Table of mean nearest-neighbour distance, density and band gap: crystals that contain gallium

The following table holds 7 crystals that contain gallium together with their mean nearest-neighbour distance, density and band gap, all calculated by me with PBEsol in the unnamed code.

| crystal | structure | mean nearest-neighbour distance (Å) | density (g/cm³) | band gap (eV) |
|---|---|---|---|---|
| LiMg6GaO8 | P4/mmm | 2.02 | 3.930 | 2.63 |
| Al3Ga4Sb7 | R3m | 2.65 | 4.992 | 0.35 |
| ScGa2N3 | Cmc2_1 | 1.97 | 5.128 | 3.04 |
| GaInAs2 | Pmm2 | 2.51 | 5.475 | 0.00 |
| Ga8In2Sb5As5 | Cm | 2.52 | 5.505 | 0.00 |
| GaInN2 | P-3m1 | 2.07 | 6.767 | 0.42 |
| MnGaRu2 | Heusler | 2.56 | 10.505 | 0.00 |

The mean nearest-neighbour distance is largest for Al3Ga4Sb7, with 2.65 Å, and smallest for ScGa2N3, with 1.97 Å. The mean nearest-neighbour distance and the band gap tend to move in opposite directions: where the mean nearest-neighbour distance is larger, the band gap is mostly smaller. The tendency does not hold for Al3Ga4Sb7 and GaInAs2: although the mean nearest-neighbour distance of Al3Ga4Sb7 (2.65 Å) is larger than that of GaInAs2 (2.51 Å), the band gap of Al3Ga4Sb7 (0.35 eV) is larger than that of GaInAs2 (0.00 eV).